Collected below are 11 films that contain phosphorus and their mean nearest-neighbour distance and ionisation energy, each value the result of an r2SCAN+D3(BJ) calculation in the unnamed plane-wave code.

| crystal | crystal structure | film | mean nearest-neighbour distance (Å) | ionisation energy (eV) |
|---|---|---|---|---|
| BaCdPF(100) | P4/nmm | 6.6 Å | 2.5490 | 3.74 |
| In6SbAs2P3(10-10) | P31m | 19.5 Å | 2.5753 | 4.99 |
| In5AsP3N(010) | Imm2 | 4.1 Å | 2.3812 | 5.10 |
| GaInAsP(11-20) | R3m | 10.4 Å | 2.4082 | 5.29 |
| Al2SbP(11-20) | R3m | 6.2 Å | 2.4162 | 5.31 |
| GaIn2AsP2(010) | Cc | 18.5 Å | 2.4294 | 5.35 |
| BeSnP2(110) | I-42d | 7.6 Å | 2.2262 | 5.47 |
| Al2GaAsP2(010) | Imm2 | 5.9 Å | 2.3571 | 5.65 |
| AlGa4P5(100) | Imm2 | 5.8 Å | 2.3289 | 5.69 |
| AlGa2P3(100) | Imm2 | 11.7 Å | 2.3321 | 5.69 |
| GaAlP2(110) | I-42d | 5.8 Å | 2.3287 | 5.78 |

By and large, the higher the ionisation energy, the smaller the mean nearest-neighbour distance. The tendency has exceptions, among them GaIn2AsP2(010) and In5AsP3N(010). Although the ionisation energy of GaIn2AsP2(010) is higher, at 5.35 eV against 5.10 eV, its mean nearest-neighbour distance is larger: 2.4294 Å against 2.3812 Å. Looking at ionisation energy alone, GaAlP2(110) leads with 5.78 eV, and BaCdPF(100) trails with 3.74 eV.